The table below lists the density, band gap and mean nearest-neighbour distance of 9 crystals that contain calcium, all calculated with PBEsol in Quantum ESPRESSO 7.5.

| crystal | density (g/cm³) | band gap (eV) | mean nearest-neighbour distance (Å) |
|---|---|---|---|
| Cs2Ca2SbAs (P4mm) | 3.885 | 1.64 | 3.2655 |
| CaNi2Si2 (I4/mmm) | 4.768 | 0.00 | 2.4356 |
| Ca4Cl5F3 (P-43m) | 2.665 | 5.12 | 2.6887 |
| Ba2CaTa3O9 (P4/mmm) | 8.374 | 0.00 | 2.1785 |
| RbCaBr3 (cubic perovskite) | 3.424 | 4.04 | 3.0406 |
| CaBi3 (Cu3Au type) | 9.322 | 0.00 | 3.4763 |
| Ca6As2I3Br3 (P-4m2) | 3.877 | 1.29 | 2.9508 |
| CaAg (CsCl type) | 5.104 | 0.00 | 3.1503 |
| Ca3BiP (Pmm2) | 3.587 | 0.00 | 2.8773 |

- At the top end of the density values sits CaBi3 with 9.322 g/cm³. At the bottom end is Ca4Cl5F3 with 2.665 g/cm³.
- As a rule, though not a strict one, the density decreases as the band gap increases.
- Cs2Ca2SbAs and Ca3BiP run against this pattern. Cs2Ca2SbAs has the larger band gap (1.64 eV vs. 0.00 eV), and still its density, 3.885 g/cm³, is higher than the 3.587 g/cm³ found for Ca3BiP.